Crystals of space group Pmmm that contain carbon and their calculated lattice parameter a and density of states near the Fermi level

The following values of lattice parameter a and density of states near the Fermi level were obtained from r2SCAN calculations in VASP for 10 crystals of space group Pmmm that contain carbon. The mean atomic masses are obtained from the formulas, not from the calculations.

```
crystal,a (Å),mean atomic mass (u),DOS within 0.2 eV of the Fermi level (states/eV per atom)
ZrHf3C4,3.29,84,0.12
Hf3TiC4,3.23,79,0.12
ZrHf3C3N,3.27,85,0.16
ZrHf3PC3,3.36,87,0.19
ZrHf3AsC3,3.38,92,0.21
HfTi3C4,3.18,46,0.25
HfTi3C2N2,3.10,47,0.28
ZrTa3C4,3.20,85,0.31
ZrNb3C4,3.20,52,0.34
Hf2NbVC4,3.18,69,0.37
```

The lattice parameter a is largest for ZrHf3AsC3, at 3.38 Å, and smallest for HfTi3C2N2, at 3.10 Å. As a general tendency, the lattice parameter a is larger where the mean atomic mass is higher. One exception concerns ZrTa3C4 and ZrHf3C4. The mean atomic mass is higher for ZrTa3C4 (85 u) than for ZrHf3C4 (84 u), while the lattice parameter a of ZrTa3C4, at 3.20 Å, is smaller than that of ZrHf3C4, at 3.29 Å. The mean lattice parameter a is 3.28 Å for the 6 crystals that contain zirconium and 3.17 Å for the others.